Calculated distance to the site's neighbours and density of states near the Fermi level of point defects in crystals that contain phosphorus

The table lists the distance to the site's neighbours and density of states near the Fermi level of 7 point defects in crystals that contain phosphorus, calculated with HSE06 in the unnamed code.

```
crystal   crystal structure                      defect  mean distance to neighbours (Å)  DOS within 0.4 eV of the Fermi level (states/eV per atom)
MoP2                 Cmc2_1                    8.33% Ag                           2.5886                                                       0.12
AlP               NiAs type                    2.78% Si                           2.5892                                                       0.14
MoP                 WC type  Lu-doped, cell of 36 atoms                           2.5588                                                       0.32
Ti2SbP             P6_3/mmc                      25% Cd                           3.0225                                                       0.40
B7P2N5                  R3m                    14.3% Si                           2.0200                                                       0.07
Ti5Ni4P4               I4/m  Pt-doped, cell of 26 atoms                           2.6212                                                       0.45
InP               rock salt  Mg-doped, cell of 32 atoms                           2.7535                                                       0.43
```

Among the listed crystals, distance to the site's neighbours is largest for Ti2SbP with 25% Cd (3.0225 Å) and smallest for B7P2N5 with 14.3% Si (2.0200 Å). Crystals with a larger distance to the site's neighbours tend to have a higher density of states near the Fermi level. Ti2SbP with 25% Cd deviates from this trend: its distance to the site's neighbours (3.0225 Å) exceeds that of Pt-doped Ti5Ni4P4 (2.6212 Å), yet its density of states near the Fermi level (0.40 states/eV per atom) is lower than that of Pt-doped Ti5Ni4P4 (0.45 states/eV per atom). AlP with 2.78% Si and Lu-doped MoP have nearly equal distance to the site's neighbours (2.5892 Å and 2.5588 Å) but clearly different density of states near the Fermi level (0.14 states/eV per atom and 0.32 states/eV per atom).